**Table of net spin moment per atom, lattice parameter a and density for crystals of space group Pm-3m**

Listed are 15 crystals of space group Pm-3m with their net spin moment per atom, lattice parameter a and density, all calculated with r2SCAN as implemented in the unnamed code.

| crystal | net moment per atom (μB) | a (Å) | density (g/cm³) |
|---|---|---|---|
| Pr3CdC | 1.547 | 5.129 | 6.734 |
| LaHo3N4 | 1.501 | 4.987 | 9.234 |
| Ho3YN4 | 1.500 | 4.865 | 9.226 |
| Pr3GaC | 1.277 | 5.033 | 6.569 |
| GdB6 | 0.988 | 4.100 | 5.351 |
| EuB6 | 0.981 | 4.153 | 5.027 |
| ErRh3C | 0.603 | 4.136 | 11.454 |
| NdB6 | 0.479 | 4.135 | 4.910 |
| Sr3NiO4 | 0.250 | 4.980 | 5.183 |
| Zr3VO8 | 0.083 | 5.009 | 5.979 |
| VBe3O4 | 0.000 | 3.898 | 3.982 |
| Sr3VO4 | 0.000 | 4.984 | 5.069 |
| Ca3VSe4 | 0.000 | 5.799 | 4.148 |
| Ca3VO4 | 0.000 | 4.671 | 3.833 |
| Mg3VO4 | 0.000 | 4.236 | 4.103 |

Where the density is higher, the net spin moment per atom is mostly larger too. Compare Zr3VO8 with EuB6: the density is 5.979 g/cm³ against 5.027 g/cm³, while the net spin moment per atom is 0.083 μB against 0.981 μB, so the net spin moment per atom of Zr3VO8 is smaller despite its higher density. ErRh3C is also an exception: its density of 11.454 g/cm³ is higher than the 6.734 g/cm³ of Pr3CdC, yet its net spin moment per atom of 0.603 μB is smaller than that of Pr3CdC (1.547 μB).